**Results for crystals of three elements: density and elastic constant C11**

The table lists density and elastic constant C11 for 12 crystals of three elements, calculated with PET-OMAD-S+D3(BJ) in UPET 0.3.1.

| crystal | density (g/cm³) | C11 (GPa) |
|---|---|---|
| Al3SbP2 (P3m1) | 3.274 | 118 |
| AlGeP (P3m1) | 3.494 | 144 |
| Si5SnC6 (P3m1) | 4.158 | 418 |
| MgZnSe2 (R3m) | 4.388 | 87 |
| GaAlAs2 (P-4m2) | 4.624 | 129 |
| Si2SnC3 (P3m1) | 4.901 | 369 |
| GaAlSb2 (P-4m2) | 5.071 | 98 |
| SiSnC2 (P3m1) | 5.527 | 323 |
| Zn3Te2S (P3m1) | 5.546 | 101 |
| GaInAs2 (P-4m2) | 5.638 | 108 |
| SrSnO3 (cubic perovskite) | 6.435 | 320 |
| W4Te3Se5 (P3m1) | 10.311 | 208 |

Of all entries, W4Te3Se5 has the highest density, 10.311 g/cm³, and Al3SbP2 the lowest, 3.274 g/cm³. Elastic constant C11 and density do not follow each other in any evident way here.